# Calculated values of static permittivity and minimum optical phonon frequency: crystals that contain tellurium

Calculated static permittivity and minimum optical phonon frequency are given below for 14 crystals that contain tellurium. All values were obtained with r2SCAN using the unnamed code.

| crystal | structure | static relative permittivity | min. optical phonon at Γ (cm⁻¹) |
|---|---|---|---|
| AlAgTe2 | I-42d | 9.51 | 31.8 |
| NaLiTe | P4/nmm | 10.02 | 72.4 |
| La4TeSO4 | Cmmm | 39.34 | 47.8 |
| LiAlTe2 | I-42d | 7.66 | 54.5 |
| TeSO6 | R-3 | 19.43 | 256.5 |
| KBiTe2 | R-3m | 34.50 | 58.8 |
| Mg2AlAuTe4 | I-42m | 9.77 | 27.1 |
| Mg3ZnTe4 | P-43m | 8.08 | 57.9 |
| Cs2TeCl6 | Fm-3m | 6.71 | 46.5 |
| Mg4Te3Se | Pm | 7.29 | 43.2 |
| NaZn2AlTe4 | I-42m | 9.47 | 43.1 |
| Th2TeN2 | I4/mmm | 31.82 | 60.7 |
| ZnCdTe2 | Pmc2_1 | 10.41 | 31.3 |
| Li2Te | antifluorite | 8.09 | 251.2 |

In terms of minimum optical phonon frequency, TeSO6 comes top with 256.5 cm⁻¹ and Mg2AlAuTe4 bottom with 27.1 cm⁻¹. The static permittivity shows no obvious dependence on the minimum optical phonon frequency across the table. KBiTe2 and Mg3ZnTe4 have almost the same minimum optical phonon frequency (58.8 cm⁻¹ and 57.9 cm⁻¹) but clearly different values of static permittivity (34.50 and 8.08).

Not all of these crystals need be possible to make. Calculations like these do not decide that, and some exist only on paper.